**Calculated maximum gap near the Fermi level and substitution energy for arsenic-doped crystals**

Here are 10 arsenic-doped crystals. For each I give the maximum gap near the Fermi level and substitution energy as I calculated them at the PBE+D3(BJ) level with VASP.

| crystal | crystal structure | defect | max. gap near the Fermi level (eV) | substitution energy (eV) |
|---|---|---|---|---|
| WTeS | P-3m1 | As-doped, −2.25% biaxial strain in the (0001) plane, cell of 24 atoms | 0.235 | 0.1 |
| InSbTe2S | R3m | As-doped, cell of 35 atoms | 0.241 | 0.8 |
| Mo2TeS3 | P3m1 | As-doped, cell of 24 atoms | 0.267 | 0.4 |
| MoS2 | P6_3/mmc | As-doped, +0.75% biaxial strain in the (0001) plane, cell of 24 atoms | 0.482 | 1.9 |
| WMoSeS3 | P3m1 | As-doped, cell of 36 atoms | 0.499 | 1.5 |
| W2SeS3 | P-6m2 | As-doped, cell of 36 atoms | 0.520 | 2.1 |
| W2Se3S | P3m1 | As-doped, cell of 24 atoms | 0.522 | 1.9 |
| W3MoS8 | Pmm2 | As-doped, cell of 24 atoms | 0.646 | 2.1 |
| Ga2CS | R3m | As-doped, cell of 28 atoms | 1.109 | 1.8 |
| Li3LaSeC | P3m1 | As-doped, cell of 24 atoms | 1.383 | 1.9 |

Where the substitution energy is higher, the maximum gap near the Fermi level is mostly larger as well. I'd point out As-doped W2SeS3 and As-doped Ga2CS as a counterexample. As-doped W2SeS3 has a substitution energy of 2.1 eV and As-doped Ga2CS one of 1.8 eV, while their maximum gaps near the Fermi level are 0.520 eV and 1.109 eV, so the maximum gap near the Fermi level of As-doped W2SeS3 is smaller. I see this again for As-doped W3MoS8 against As-doped Li3LaSeC. The values of 2.1 eV and 1.9 eV make As-doped W3MoS8 the one with the higher substitution energy, whereas its maximum gap near the Fermi level, at 0.646 eV, is smaller than the value for As-doped Li3LaSeC, 1.383 eV. The 3 crystals that contain tellurium have a mean substitution energy of 0.4 eV. For the others it is 1.9 eV. The defects are neutral, and their energies are for atoms exchanged with the pure elements.